### Calculated surface energy and mean nearest-neighbour distance of films with (100) faces that contain phosphorus

Table entries give the surface energy and mean nearest-neighbour distance for 9 films with (100) faces that contain phosphorus. These values come from PET-OMAD-S calculations carried out in UPET.

```
crystal          crystal structure    film  surface energy (J/m²)  mean nearest-neighbour distance (Å)
NbAsP(100)                    C2/m   4.0 Å                    2.1                                2.360
CaNi2P2(100)                I4/mmm   5.8 Å                    1.3                                2.333
Al3AsP2(100)                Pmn2_1   7.9 Å                    0.9                                2.353
Ga2InP3(100)                 I-4m2   5.9 Å                    0.8                                2.384
AlBP2(100)                    C2/m   5.9 Å                    0.7                                2.002
GaInP2(100)                 Pmn2_1   8.0 Å                    0.7                                2.377
Ga6Sb2AsP3(100)                 C2  18.4 Å                    0.6                                2.412
Ga2InAs2P(100)               I-4m2   4.0 Å                    0.5                                2.393
Ga3Bi2P(100)                  Imm2   4.2 Å                    0.4                                2.447
```

The mean nearest-neighbour distance ranges from 2.002 Å for AlBP2(100) to 2.447 Å for Ga3Bi2P(100). The table shows a tendency for the surface energy to decrease as the mean nearest-neighbour distance increases. NbAsP(100) and AlBP2(100) run against this tendency. NbAsP(100) has the larger mean nearest-neighbour distance (2.360 Å against 2.002 Å), yet its surface energy is higher (2.1 J/m² against 0.7 J/m²). The mean nearest-neighbour distance hardly separates NbAsP(100) (2.360 Å) from GaInP2(100) (2.377 Å). The surface energy does, with 2.1 J/m² against 0.7 J/m².